# Formation energy and lattice parameter a of crystals of space group P6/mmm that contain silicon

The values in the table are computed ones: the formation energy and lattice parameter a of 8 crystals of space group P6/mmm that contain silicon, from PET-OMAD-S runs in UPET. Unlike the other columns, the mean atomic mass needs no calculation. It follows from the formula.

| crystal | formation energy (eV/atom) | a (Å) | mean atomic mass (u) |
|---|---|---|---|
| LaMg3Si2 | -0.1827 | 5.902 | 45 |
| BaScIr6Si4 | -0.7212 | 5.563 | 121 |
| BaTiIr6Si4 | -0.5494 | 5.527 | 121 |
| BaHfIr6Si4 | -0.6523 | 5.521 | 132 |
| LaLuRu6Si4 | -0.6161 | 5.512 | 86 |
| TaSi2 | -0.0588 | 4.393 | 79 |
| WSi2 | 0.2525 | 4.312 | 80 |
| Si2Sn | 0.3211 | 4.166 | 58 |

- The lattice parameter a spans the range from 4.166 Å for Si2Sn to 5.902 Å for LaMg3Si2.
- The lattice parameter a and the formation energy broadly run against each other here. Where the lattice parameter a is larger, the formation energy is mostly lower.
- Compare LaMg3Si2 with BaHfIr6Si4. Although LaMg3Si2 has a larger lattice parameter a (5.902 Å versus 5.521 Å), its formation energy is higher (-0.1827 eV/atom versus -0.6523 eV/atom).